What follows is a table of 8 crystals of space group P6_3/mmc together with their density, mean nearest-neighbour distance and net spin moment per atom. The values are not measured but calculated, using r2SCAN as implemented in the unnamed code.

```
crystal,density (g/cm³),mean nearest-neighbour distance (Å),net moment per atom (μB)
NiAgO2,7.286,1.982,0.250
Ba2Mn2Bi2O,6.651,2.593,1.425
Ni,9.240,2.458,0.738
CsCoCl3,3.620,2.686,0.600
ThCoAu,12.681,2.751,0.346
RbCuCl3,3.438,2.638,0.200
InNi3,9.535,2.518,0.212
RbFeCl3,3.191,2.692,0.800
```

Among these crystals the density is highest for ThCoAu, at 12.681 g/cm³, and lowest for RbFeCl3, at 3.191 g/cm³. As far as this set of crystals is concerned, the density gives no clear indication of the mean nearest-neighbour distance. A mean density of 3.416 g/cm³ is found for the 3 crystals that contain chlorine, and of 9.079 g/cm³ for the rest.